Listed: 16 crystals of space group P3m1 that contain sulfur, with their formation energy, density and mean nearest-neighbour distance from PBEsol calculations in VASP.

\begin{tabular}{lrrr}
\hline
crystal & formation energy (eV/atom) & density (g/cm³) & mean nearest-neighbour distance (Å) \\
\hline
ZrMoCS & -0.869 & 7.0 & 2.30 \\
CdSnSeS & -0.466 & 6.2 & 2.81 \\
Zn3CS & 0.233 & 5.8 & 2.20 \\
Mg8Hg4Te7Se4S & -0.669 & 5.1 & 2.65 \\
Be3CdSe2S2 & -0.767 & 4.2 & 2.18 \\
Zn3HgTe3S & -0.350 & 6.2 & 2.55 \\
Mg3Hg5SeS7 & -0.631 & 5.8 & 2.50 \\
Zn7HgTe2S6 & -0.569 & 5.2 & 2.37 \\
Hg6TeSe4S & -0.172 & 7.9 & 2.64 \\
MgCd2SnS4 & -0.677 & 4.0 & 2.53 \\
Cd5HgSe2S4 & -0.522 & 5.6 & 2.55 \\
Hg2SeS & -0.176 & 7.8 & 2.58 \\
Mg2Zn3CdS6 & -0.960 & 3.6 & 2.37 \\
Zn5CdS6 & -0.765 & 4.4 & 2.33 \\
ZnSnPbS3 & -0.465 & 6.2 & 2.69 \\
MgCd2Hg3S6 & -0.525 & 5.8 & 2.51 \\
\hline
\end{tabular}

The density is highest for Hg6TeSe4S (7.9 g/cm³) and lowest for Mg2Zn3CdS6 (3.6 g/cm³). Crystals with a higher formation energy mostly have a higher density as well. Counterexample: Cd5HgSe2S4 and ZrMoCS. Formation energy: -0.522 eV/atom and -0.869 eV/atom. Density: 5.6 g/cm³ and 7.0 g/cm³. So Cd5HgSe2S4 has the higher formation energy and yet the lower density. For the 7 crystals that contain cadmium, the density averages 4.8 g/cm³. For the remaining crystals it averages 6.3 g/cm³.